Runs with PET-OMat-S in UPET 0.3.1 give the minimum optical phonon frequency and Young's modulus of 7 crystals of space group Amm2 that contain phosphorus shown below.

```
crystal     min. optical phonon at Γ (cm⁻¹)  Young's modulus (GPa)
Al4PN3                                165.0                  196.0
TaNb2P3                               102.5                  298.7
GaIn3P4                                50.3                   84.2
In8As5P3                               46.0                   70.8
Ga4SbAsP2                              47.3                   94.4
Fe3CoNi2P3                            125.7                  210.2
Na6SbPTe8                              14.4                   14.8
```

A higher minimum optical phonon frequency mostly goes with a higher Young's modulus. Compare Al4PN3 with TaNb2P3: the minimum optical phonon frequency of Al4PN3 is higher at 165.0 cm⁻¹ (against 102.5 cm⁻¹), but its Young's modulus of 196.0 GPa is lower than the 298.7 GPa of TaNb2P3. The highest Young's modulus belongs to TaNb2P3 (298.7 GPa), the lowest to Na6SbPTe8 (14.8 GPa).